The table lists the distance to the site's neighbours, change in volume per atom and substitution energy of 10 tin-doped crystals, calculated with PET-MAD-S 1.6 in UPET 0.3.1.

```
crystal      crystal structure                                                                defect  mean distance to neighbours (Å)  change in volume (%)  substitution energy (eV)
La4BiSb                   I4mm                                            Sn-doped, cell of 30 atoms                           3.3998                 0.318                     0.837
AlGa2In2Sb5                 Cm                                            Sn-doped, cell of 30 atoms                           2.8361                 0.337                     0.554
InAlSb2                   P3m1  Sn-doped, −1.2% biaxial strain in the (0001) plane, cell of 36 atoms                           2.8497                 0.519                     0.583
YAl2               cubic Laves                                            Sn-doped, cell of 24 atoms                           2.8941                 1.335                     0.137
SiGe3                     P3m1                                            Sn-doped, cell of 36 atoms                           2.5762                 1.497                     0.355
AlGaIn2As4                Pmm2                                            Sn-doped, cell of 32 atoms                           2.6314                 1.713                     0.670
HfTiN2                   P-6m2                                            Sn-doped, cell of 36 atoms                           2.2046                 1.906                     6.444
Al2Cu                     Immm                                            Sn-doped, cell of 27 atoms                           2.8270                 2.641                     1.118
TaSiGe                  P3_212                                            Sn-doped, cell of 27 atoms                           2.8762                 3.105                     4.522
MoSi2                   P6_222                                            Sn-doped, cell of 27 atoms                           2.7462                 4.077                     6.479
```

For most crystals in the table, a larger change in volume per atom corresponds to a higher substitution energy. Sn-doped SiGe3 has a larger change in volume per atom than Sn-doped La4BiSb (1.497 % against 0.318 %), but its substitution energy is lower (0.355 eV against 0.837 eV). The substitution energy ranges from 0.137 eV for Sn-doped YAl2 to 6.479 eV for Sn-doped MoSi2. The defect energies refer to neutral defects, with atoms exchanged with the pure elements.